### Calculated band gaps for crystals that contain oxygen

The table lists band gaps for 8 crystals that contain oxygen, calculated with PBEsol in GPAW 26.7.0. The crystal structures used here had been relaxed beforehand with rev-vdW-DF2. The mean atomic mass is not a result of the calculations, but follows directly from the chemical formula.

```
crystal         structure  mean atomic mass (u)  band gap (eV)
Pb2SeO              P-4m2                127.34           0.00
CdSn3O4              P4mm                 66.57           0.40
MnBiSO2              Pmm2                 65.60           0.00
BiFeO3               P4mm                 62.56           0.47
MnBiO3   cubic perovskite                 62.38           0.00
MgSn3O4              P4mm                 55.55           1.10
MgGeO2             P4/nmm                 32.23           1.38
AlClO                Pmmn                 26.14           5.58
```

Crystals with a higher mean atomic mass tend to have a smaller band gap, though not in every case. A departure from this pattern is seen for CdSn3O4 and MnBiO3. Their mean atomic masses are 66.57 u and 62.38 u, so CdSn3O4 has the higher mean atomic mass, but the band gaps are 0.40 eV and 0.00 eV, so the band gap of CdSn3O4 is larger.